# Crystals that contain oxygen: band gaps

For 19 crystals that contain oxygen, I calculated the band gaps with optB88-vdW in VASP. The results are in the table below. The calculations used crystal structures that had previously been relaxed with r2SCAN. The mean atomic mass follows from the formula alone and was not calculated.

| crystal | structure | band gap (eV) | mean atomic mass (u) |
|---|---|---|---|
| V2O5 | Pmmn | 1.80 | 26 |
| MgSc2GeO6 | P2_1/c | 4.43 | 28 |
| TiGeO4 | I4_1/a | 2.66 | 31 |
| Nb2O5 | Pmmn | 2.29 | 38 |
| ZrGeO4 | I4_1/a | 4.04 | 38 |
| ZnO | wurtzite | 0.87 | 41 |
| NiSb2O6 | P-31m | 1.09 | 44 |
| HfSiO4 | P-6m2 | 4.52 | 45 |
| Zr2VWO8 | Cmmm | 0.00 | 45 |
| Mg2TaO3 | Immm | 0.00 | 46 |
| Ca2OsO4 | Cmce | 0.00 | 48 |
| Zn2CdO3 | Cmc2_1 | 0.34 | 49 |
| BaSrZr2O6 | Cmmm | 3.26 | 50 |
| Sr2CuWO6 | I4/m | 0.00 | 52 |
| HfGeO4 | I4_1/a | 4.38 | 53 |
| ZrHfO4 | Pc | 3.97 | 56 |
| TaInO4 | P2/c | 3.68 | 60 |
| Ta2O5 | Pmmn | 2.41 | 63 |
| Hf3WO8 | P-4m2 | 0.00 | 71 |

The series TiGeO4 2.66 eV, ZrGeO4 4.04 eV, HfGeO4 4.38 eV varies a single element down its group, and the band gap grows with each step. In this table, the mean atomic mass and the band gap do not appear to be related in any clear way. Although the mean atomic mass of Sr2CuWO6 and that of HfGeO4 are almost equal, at 52 u and 53 u, their band gap differs clearly: 0.00 eV against 4.38 eV.